**Outward shift of the neighbours and maximum shift of a host atom of hydrogen vacancies in crystals that contain hydrogen**

Below are the outward shift of the neighbours and maximum shift of a host atom of 7 hydrogen vacancies in crystals that contain hydrogen. Each value comes from an r2SCAN calculation carried out in GPAW.

| crystal | crystal structure | defect | mean outward shift of neighbours (Å) | max. shift of a host atom (Å) |
|---|---|---|---|---|
| NbH2 | fluorite | H vacancy, cell of 47 atoms | -0.03 | 0.032 |
| SrHBr | P4/nmm | H vacancy, cell of 23 atoms | 0.03 | 0.034 |
| NaLiSiH6 | F-43m | H vacancy, cell of 35 atoms | -0.07 | 0.115 |
| KH | rock salt | H vacancy, cell of 31 atoms | 0.09 | 0.089 |
| LuH2 | fluorite | H vacancy, cell of 23 atoms | -0.01 | 0.030 |
| Na2H | CdI2 type | H vacancy, cell of 26 atoms | 0.06 | 0.061 |
| CaMg3H8 | Immm | H vacancy (next to 1 Ca, 1 H and 2 Mg), cell of 23 atoms | 0.02 | 0.184 |

Sorting the crystals by outward shift of the neighbours leaves their maximum shift of a host atom without any recognisable pattern. The maximum shift of a host atom ranges from 0.030 Å for the H vacancy in LuH2 up to 0.184 Å for the H vacancy in CaMg3H8.